For 6 crystals that contain niobium, density of states near the Fermi level, degree of spin polarisation near the Fermi level and net spin moment per atom were calculated with BLYP using SIESTA. The results are listed below. Crystal structures were relaxed beforehand with PBEsol. Whether each of these crystals can actually be made is not settled by calculations of this kind. Some of them exist only on paper.

| crystal | structure | DOS within 0.2 eV of the Fermi level (states/eV per atom) | degree of spin polarisation (%) | net moment per atom (μB) |
|---|---|---|---|---|
| TiNbO4 | I-4m2 | 0.6 | 52.6 | 0.086 |
| NbVCo3Cu3 | P-4m2 | 1.0 | 42.4 | 0.201 |
| NbVO4 | Cmmm | 0.5 | 81.1 | 0.300 |
| NbCo3Cu3Os | P-4m2 | 1.1 | 17.6 | 0.369 |
| NbCo3Cu3Ru | P-4m2 | 1.0 | 42.3 | 0.450 |
| NbFeCo3Cu3 | P-4m2 | 0.6 | 63.4 | 0.565 |

Crystals with a higher degree of spin polarisation near the Fermi level mostly have a lower density of states near the Fermi level. Values of density of states near the Fermi level range from 0.5 states/eV per atom for NbVO4 to 1.1 states/eV per atom for NbCo3Cu3Os.